Computed mean nearest-neighbour distance, minimum direct gap, ionisation energy and surface energy of films that contain bromine

This table covers 18 films that contain bromine. Their mean nearest-neighbour distance, minimum direct gap, ionisation energy and surface energy were obtained from calculations with r2SCAN in VASP 6.6.1.

| crystal | crystal structure | film | mean nearest-neighbour distance (Å) | minimum direct gap (eV) | ionisation energy (eV) | surface energy (J/m²) |
|---|---|---|---|---|---|---|
| Na3BrCl2(110) | I4/mmm | 8.6 Å | 2.79 | 5.6 | 6.84 | 0.2 |
| BaBr2(001) | Pnma | 9.9 Å | 3.22 | 5.3 | 6.87 | 0.2 |
| CsCaBr3(10-10) | P6_3/mmc | 6.7 Å | 3.04 | 5.1 | 6.42 | 0.1 |
| NaBrO3(001) | P2_13 | 10.0 Å | 1.80 | 5.0 | 7.06 | 0.2 |
| RbKIBr(110) | P4/mmm | 6.9 Å | 3.45 | 4.8 | 6.04 | 0.1 |
| KBrO3(11-20) | R3m | 11.9 Å | 1.89 | 4.4 | 6.81 | 0.2 |
| RbBr(110) | rock salt | 14.9 Å | 3.40 | 4.4 | 5.70 | 0.2 |
| SrBrF(100) | P4/nmm | 6.3 Å | 2.69 | 4.4 | 5.67 | 0.6 |
| Cs2IBr(110) | P4/mmm | 9.3 Å | 3.77 | 4.3 | 5.30 | 0.1 |
| Cs2MgCdBr6(10-10) | P-3m1 | 6.6 Å | 2.88 | 4.2 | 6.08 | 0.1 |
| K5Br2Cl3(100) | C2/m | 6.6 Å | 2.98 | 3.9 | 5.54 | 0.4 |
| Mg4PBr5(10-10) | P-62m | 6.8 Å | 2.53 | 3.3 | 5.95 | 0.1 |
| KAgBr2(10-10) | P-3m1 | 14.7 Å | 2.95 | 2.7 | 5.67 | 0.2 |
| CsGeBr2Cl(010) | Cm | 16.0 Å | 2.70 | 2.6 | 5.80 | 0.1 |
| Cs2PtBr6(110) | Fm-3m | 3.8 Å | 2.74 | 2.1 | 6.52 | 0.1 |
| Ca2BrN(11-20) | R-3m | 3.7 Å | 2.40 | 1.4 | 2.99 | 0.7 |
| CuBr(110) | zinc blende | 10.1 Å | 2.40 | 1.4 | 5.20 | 0.1 |
| AgBr(110) | rock salt | 14.0 Å | 2.82 | 1.3 | 5.68 | 0.4 |

Of all entries, the highest ionisation energy belongs to NaBrO3(001) (7.06 eV) and the lowest ionisation energy to Ca2BrN(11-20) (2.99 eV). Crystals with a larger minimum direct gap generally have a higher ionisation energy as well. One departure from the trend concerns SrBrF(100) and Cs2PtBr6(110). The minimum direct gap is 4.4 eV for SrBrF(100) and 2.1 eV for Cs2PtBr6(110), while the ionisation energy is 5.67 eV and 6.52 eV respectively, so the ionisation energy of SrBrF(100) is lower.